## Crystals of two elements compared by density of states near the Fermi level and mean nearest-neighbour distance

Below are 12 crystals of two elements with their density of states near the Fermi level and mean nearest-neighbour distance, as calculated using VASP 6.6.1 with r2SCAN+rVV10.

```
crystal	structure	DOS within 0.2 eV of the Fermi level (states/eV per atom)	mean nearest-neighbour distance (Å)
Si7Sn	P3m1	0.07	2.3828
Si3C	P-4m2	0.08	2.0581
NiSi	Pmmn	0.25	2.3302
LiAg	CsCl type	0.27	2.7079
Al2Ir	I4/mmm	0.31	2.6196
MgSi2	rutile	0.33	2.2859
NbSi2	P6_222	0.33	2.5716
MgGe2	rutile	0.41	2.3811
GeSn	rock salt	0.51	2.8606
Al2Mo3	P4/mbm	0.74	2.5251
NiMo3	Pm-3n	1.04	2.4979
PrB6	Pm-3m	1.64	1.8405
```

Density of states near the Fermi level ranges from 0.07 states/eV per atom for Si7Sn up to 1.64 states/eV per atom for PrB6. Mean nearest-neighbour distance and density of states near the Fermi level do not appear to be related in any clear way here. Splitting the table, the 5 crystals that contain silicon average 0.21 states/eV per atom in density of states near the Fermi level, while the remaining ones average 0.70 states/eV per atom.